Calculated density of states near the Fermi level, mean nearest-neighbour distance and density for crystals that contain tin

This covers 15 crystals that contain tin. For each one the table gives density of states near the Fermi level, mean nearest-neighbour distance and density, calculated with PBE in GPAW.

| crystal | DOS within 0.2 eV of the Fermi level (states/eV per atom) | mean nearest-neighbour distance (Å) | density (g/cm³) |
|---|---|---|---|
| CuAgSnBi (P3m1) | 0.399 | 2.7403 | 9.0 |
| SnPbBiSb (R3m) | 0.523 | 3.1887 | 7.9 |
| NiCuAuSn (Pmn2_1) | 0.458 | 2.6984 | 11.7 |
| Ga3Sn (Cm) | 0.282 | 2.6084 | 5.9 |
| Ge2Sn3 (P4/mbm) | 0.491 | 3.0364 | 6.8 |
| CaSn (Cmcm) | 0.501 | 3.1073 | 4.3 |
| Hg2Sn2TeS3 (Pmmm) | 0.297 | 2.8567 | 7.1 |
| AgAuSn2 (P-3m1) | 0.377 | 2.8590 | 9.4 |
| Fe3Sn (Cu3Au type) | 0.784 | 2.6978 | 8.6 |
| Li4Mg2SnPb (R-3m) | 0.230 | 2.8964 | 4.3 |
| Cu2AgSn (Heusler) | 0.225 | 2.7642 | 9.0 |
| TiSiSnC (P3m1) | 0.776 | 2.2270 | 4.7 |
| Si2SnPb5 (Cm) | 0.237 | 2.6441 | 7.0 |
| Ba4AlSn3 (Pmm2) | 0.585 | 3.2893 | 4.8 |
| AlCuSn (Fmmm) | 0.391 | 2.7160 | 6.4 |

In this set, density and mean nearest-neighbour distance look unrelated. TiSiSnC has the smallest mean nearest-neighbour distance here, 2.2270 Å. At the other end is Ba4AlSn3, with 3.2893 Å. The mean nearest-neighbour distance is almost equal for AgAuSn2 (2.8590 Å) and Li4Mg2SnPb (2.8964 Å). The density is not. It is 9.4 g/cm³ for AgAuSn2 and 4.3 g/cm³ for Li4Mg2SnPb. Volumes from PBE are usually a bit larger than measured ones, and densities therefore a bit too low.